Values of ionisation energy, electron affinity and minimum direct gap for films that contain copper

The ionisation energy, electron affinity and minimum direct gap shown here for 9 films that contain copper come from LDA calculations run in CP2K 2026.2. All geometries were relaxed with PBE first, and the values here were calculated on those.

\begin{tabular}{lrrrrr}
\hline
crystal & crystal structure & film & ionisation energy (eV) & electron affinity (eV) & minimum direct gap (eV) \\
\hline
AlInCu2O4(11-20) & P-3m1 & 7.8 Å & 5.0 & 4.77 & 0.218 \\
Cu3AgO2(0001) & R-3m & 9.4 Å & 5.9 & 5.04 & 0.917 \\
LaInCu2O4(010) & C2/m & 3.6 Å & 5.4 & 3.83 & 1.612 \\
Cu2HgI4(101) & I-42m & 11.1 Å & 5.4 & 4.50 & 0.929 \\
Cu3Ag2BrCl4(11-20) & R3m & 7.9 Å & 5.7 & 4.56 & 1.167 \\
GaCuSe2(110) & I-42d & 8.0 Å & 5.3 & 4.36 & 0.921 \\
GaCuSeS(010) & Cc & 7.8 Å & 5.4 & 4.30 & 1.095 \\
AlIn2Cu3O6(010) & C2/m & 9.6 Å & 4.7 & 4.42 & 0.230 \\
CuAsS(010) & Pnma & 5.7 Å & 5.1 & 4.18 & 0.875 \\
\hline
\end{tabular}

In most cases, the crystals with a larger minimum direct gap also show a higher ionisation energy. LaInCu2O4(010) doesn't follow this tendency: its minimum direct gap is larger than that of Cu3AgO2(0001) (1.612 eV against 0.917 eV), yet its ionisation energy is lower (5.4 eV against 5.9 eV). The largest minimum direct gap in the table belongs to LaInCu2O4(010), at 1.612 eV, and the smallest minimum direct gap belongs to AlInCu2O4(11-20), at 0.218 eV.